Listed are 10 crystals of space group R-3m with their elastic constant C33, density, mean nearest-neighbour distance and elastic constant C12, as calculated in UPET with PET-OMat-S.

| crystal | C33 (GPa) | density (g/cm³) | mean nearest-neighbour distance (Å) | C12 (GPa) |
|---|---|---|---|---|
| Bi2SbCl | 52.9 | 8.1 | 3.10 | 60.5 |
| Cd2SbBr | 51.3 | 6.0 | 3.02 | 38.5 |
| Nb2Mo3 | 289.1 | 9.4 | 2.76 | 164.4 |
| Ta2Mo3 | 316.0 | 13.0 | 2.75 | 168.5 |
| Zr2Rh3Mo | 334.2 | 9.5 | 2.70 | 120.2 |
| Zn4CdAu2Pd | 137.4 | 11.2 | 2.68 | 87.4 |
| Fe2SbBr | 60.9 | 6.4 | 2.64 | 83.7 |
| Fe4Ni2Cu | 319.8 | 8.3 | 2.39 | 132.9 |
| V7Fe6 | 212.6 | 7.3 | 2.38 | 135.6 |
| NbSnH4 | 138.4 | 6.5 | 2.00 | 92.7 |

The elastic constant C12 ranged from 38.5 GPa for Cd2SbBr to 168.5 GPa for Ta2Mo3. A tendency showed between elastic constant C12 and elastic constant C33: the two mostly rose together. The comparison of Nb2Mo3 with Zr2Rh3Mo ran the other way. With 164.4 GPa against 120.2 GPa, Nb2Mo3 had the higher elastic constant C12, yet its elastic constant C33 of 289.1 GPa was lower than the 334.2 GPa of Zr2Rh3Mo. Of the crystals listed, 3 contain antimony. Their mean elastic constant C12 was 60.9 GPa, that of the others 128.8 GPa.